## Crystals that contain sulfur compared by mean nearest-neighbour distance, density of states near the Fermi level and band gap

Below are r2SCAN values of mean nearest-neighbour distance, density of states near the Fermi level and band gap for 7 crystals that contain sulfur, obtained with the unnamed code.

| crystal | structure | mean nearest-neighbour distance (Å) | DOS within 0.2 eV of the Fermi level (states/eV per atom) | band gap (eV) |
|---|---|---|---|---|
| Cd2TeS | P4/mmm | 2.89 | 0.1 | 0.000 |
| ZnPbSeS | P4/mmm | 2.78 | 0.2 | 0.000 |
| Hg2SnS3 | P-3m1 | 2.78 | 0.2 | 0.000 |
| HfAgS2 | R3m | 2.62 | 0.4 | 0.000 |
| La2TiCuS6 | Fm-3m | 2.52 | 0.3 | 0.000 |
| MgZn3P2S | P4/mmm | 2.47 | 0.3 | 0.000 |
| Nb2CS | P6_3/mmc | 2.31 | 0.4 | 0.000 |

Crystals with a larger mean nearest-neighbour distance mostly have a lower density of states near the Fermi level. HfAgS2 and MgZn3P2S run against this trend. The mean nearest-neighbour distance of HfAgS2 is larger (2.62 Å against 2.47 Å), but its density of states near the Fermi level is higher (0.4 states/eV per atom against 0.3 states/eV per atom). Extremes of mean nearest-neighbour distance: Cd2TeS at 2.89 Å and Nb2CS at 2.31 Å.